Crystals of four elements: mean nearest-neighbour distance, minimum optical phonon frequency, effective electron mass and maximum zone-centre phonon frequency without LO shift

For 12 crystals of four elements, the mean nearest-neighbour distance, minimum optical phonon frequency, effective electron mass and maximum zone-centre phonon frequency without LO shift were computed at the PBE level in VASP 6.6.1 and are listed here.

| crystal | structure | mean nearest-neighbour distance (Å) | min. optical phonon at Γ (cm⁻¹) | electron mass (mₑ) | max. phonon at Γ, no LO shift (cm⁻¹) |
|---|---|---|---|---|---|
| Si2GeSnO8 | Cmmm | 1.840 | 153.2 | 0.28 | 835.3 |
| TaPbAsO6 | P312 | 1.973 | 44.5 | 0.52 | 725.5 |
| MgZn2SnO4 | P3m1 | 2.037 | 22.7 | 0.52 | 527.6 |
| Sc2GaInO6 | P-3m1 | 2.086 | 61.7 | 0.29 | 625.6 |
| CaSnBi2O6 | R-3 | 2.182 | 88.6 | 0.57 | 589.5 |
| Hf2TiPb3O9 | P4/mmm | 2.186 | -231.6 | 0.80 | 729.1 |
| LaScBi2O6 | R3 | 2.213 | 69.5 | 0.97 | 558.1 |
| ZnHgSiSe4 | I-4 | 2.393 | 44.5 | 0.15 | 401.7 |
| Lu3CuTe2S3 | P-62m | 2.482 | 16.5 | 0.54 | 350.5 |
| Sr6BiPN2 | Fm-3m | 2.801 | -43.6 | 0.26 | 389.2 |
| Cs2InCuBr6 | I4/mmm | 2.824 | -46.7 | 1.03 | 249.0 |
| Cs2SnPbCl6 | P4/mmm | 3.058 | -74.0 | 0.25 | 225.6 |

Si2GeSnO8 came out with the highest minimum optical phonon frequency, 153.2 cm⁻¹, while Hf2TiPb3O9 had the lowest minimum optical phonon frequency, -231.6 cm⁻¹. There was a general trend in the table for the mean nearest-neighbour distance to be smaller when the minimum optical phonon frequency was higher. Comparing LaScBi2O6 with MgZn2SnO4 gave an exception. LaScBi2O6 had a higher minimum optical phonon frequency, 69.5 cm⁻¹ against 22.7 cm⁻¹, and still a mean nearest-neighbour distance that was larger, 2.213 Å against 2.037 Å. The mean minimum optical phonon frequency was -87.0 cm⁻¹ among the 3 crystals that contain lead and 40.7 cm⁻¹ among the rest. A negative entry in the phonon table marked an imaginary frequency, and such an entry showed that the structure was not stable in this form.